**Comparing maximum atomic spin moment, formation energy and band gap on the k-point mesh among crystals that contain strontium**

Here we look at 18 crystals that contain strontium. Their maximum atomic spin moment, formation energy and band gap on the k-point mesh, as listed below, are results of calculations with PBE+U, performed in VASP. Gaps under 0.1 eV are given as zero.

| crystal | structure | max. spin moment of an atom (μB) | formation energy (eV/atom) | gap on the k-point mesh (eV) |
|---|---|---|---|---|
| SrFePO5 | C2 | 4.15 | -2.64 | 2.30 |
| Sr3CaV2O9 | P-62c | 0.00 | -2.99 | 2.24 |
| SrCoNiF7 | C2 | 3.25 | -2.84 | 1.64 |
| Sr5V3Fe2O14 | P-3m1 | 3.72 | -2.72 | 1.56 |
| Sr4CrMo2O12 | P1 | 2.08 | -2.68 | 1.35 |
| Sr3V2O5F2 | I4/mmm | 1.81 | -3.15 | 1.10 |
| Sr2CaCr2O6 | I4/mmm | 2.89 | -2.79 | 0.65 |
| Sr2MnSeO6 | C2/m | 4.50 | -2.29 | 0.57 |
| Sr3Cr2IrO9 | C2/c | 2.77 | -2.46 | 0.44 |
| BaSrV2O7 | Immm | 0.00 | -2.78 | 0.43 |
| Ba2Sr2V3O10 | Fmm2 | 1.00 | -2.93 | 0.36 |
| Sr5V2InO10 | I4/mmm | 1.47 | -2.80 | 0.00 |
| Sr4TiV3O12 | C2/m | 1.02 | -3.07 | 0.00 |
| Sr2TaNiO6 | Fm-3m | 1.56 | -2.83 | 0.00 |
| Sr4V2NiO10 | I4/mmm | 1.59 | -2.70 | 0.00 |
| SrYV2O6 | Pmn2_1 | 1.47 | -3.07 | 0.00 |
| Sr4Mn9O17 | C2 | 4.40 | -2.31 | 0.00 |
| Sr4LaMn5O15 | C2/m | 3.31 | -2.59 | 0.00 |

- When we compare formation energy and maximum atomic spin moment, we find that the two tend to rise together: a higher formation energy mostly goes with a larger maximum atomic spin moment.
- The tendency does not hold for every pair. Compare BaSrV2O7 and Sr3V2O5F2: BaSrV2O7 has the higher formation energy (-2.78 eV/atom against -3.15 eV/atom), while its maximum atomic spin moment is smaller (0.00 μB against 1.81 μB).
- If we separate the 3 crystals that contain manganese from the rest, we find an average formation energy of -2.40 eV/atom for this group and -2.83 eV/atom for the remaining crystals.